Point defects in crystals that contain gallium compared by distance to the site's neighbours and change in volume per atom

Listed below are 11 point defects in crystals that contain gallium, each with its distance to the site's neighbours and change in volume per atom, all calculated with PBE+D3(BJ) as implemented in VASP 6.6.1.

```
crystal     crystal structure                                                                defect  mean distance to neighbours (Å)  change in volume (%)
Ga4Se3S                  P3m1                                                               16.7% I                            2.891                 1.709
Ga3InSe4                 P3m1                      6.25% Sb, −1% biaxial strain in the (0001) plane                            2.838                 1.265
GaSe                 P6_3/mmc                      25% Bi, −0.8% biaxial strain in the (0001) plane                            2.809                 4.433
Ga3InSe3S                P3m1                                            Pb-doped, cell of 32 atoms                            2.773                 1.178
GaIn3Se3S                P3m1  Br-doped, −1.5% biaxial strain in the (0001) plane, cell of 32 atoms                            2.718                 0.066
Ga4Te3S                  P3m1                                            Bi-doped, cell of 32 atoms                            2.714                 2.068
Ga4Te3Se                 P3m1                                            Br-doped, cell of 32 atoms                            2.705                -0.616
Ga3InTe4                 P3m1                                                              5.56% Si                            2.577                -0.380
Ga3InTeSe3               P3m1                                            Al-doped, cell of 32 atoms                            2.474                -0.050
Ga2TeSe                P6_3mc                                            As-doped, cell of 32 atoms                            2.461                -1.214
GaInTeSe                 P3m1                                                              8.33% As                            2.447                -1.458
```

The table shows a broad tendency for the distance to the site's neighbours to follow the change in volume per atom: where the change in volume per atom is larger, the distance to the site's neighbours is usually larger too. GaSe with 25% Bi departs from this tendency. Its change in volume per atom is larger than that of Ga4Se3S with 16.7% I (4.433 % against 1.709 %), yet its distance to the site's neighbours is smaller (2.809 Å against 2.891 Å).